Listed below are 11 crystals that contain carbon together with their densities of states near the Fermi level. These quantities were computed with PBEsol, and the calculations were run in FLEUR. Structural relaxation preceded these calculations and was performed with r2SCAN. Unlike the other quantities, the mean atomic mass is determined by the formula alone and was not calculated.

```
crystal	mean atomic mass (u)	DOS within 0.2 eV of the Fermi level (states/eV per atom)
TaC (WC type)	96.5	0.83
TiTa3C4 (Pmmm)	79.8	0.34
VWC2 (Pmm2)	64.7	0.75
Zr3TaC4 (Pm-3m)	62.8	0.21
Mo3C2 (P4/mbm)	62.4	0.64
Ga4C (P-43m)	58.2	0.33
Zr2SiC (Pmmn)	55.6	0.27
SiGe2C (P-4m2)	46.3	0.06
Ti3CN2 (P-3m1)	30.6	0.39
TiC (WC type)	29.9	0.22
Si7C (P-43m)	26.1	0.06
```

As a rule, though with some deviations, the crystals whose density of states near the Fermi level is higher are also those whose mean atomic mass is higher. Ti3CN2 and Zr3TaC4 do not follow the tendency. The density of states near the Fermi level is 0.39 states/eV per atom for Ti3CN2 and 0.21 states/eV per atom for Zr3TaC4, so higher for Ti3CN2, while the mean atomic mass of Ti3CN2 (30.6 u) is lower than that of Zr3TaC4 (62.8 u). On average, the density of states near the Fermi level is 0.13 states/eV per atom for the 3 crystals that contain silicon and 0.46 states/eV per atom for the others.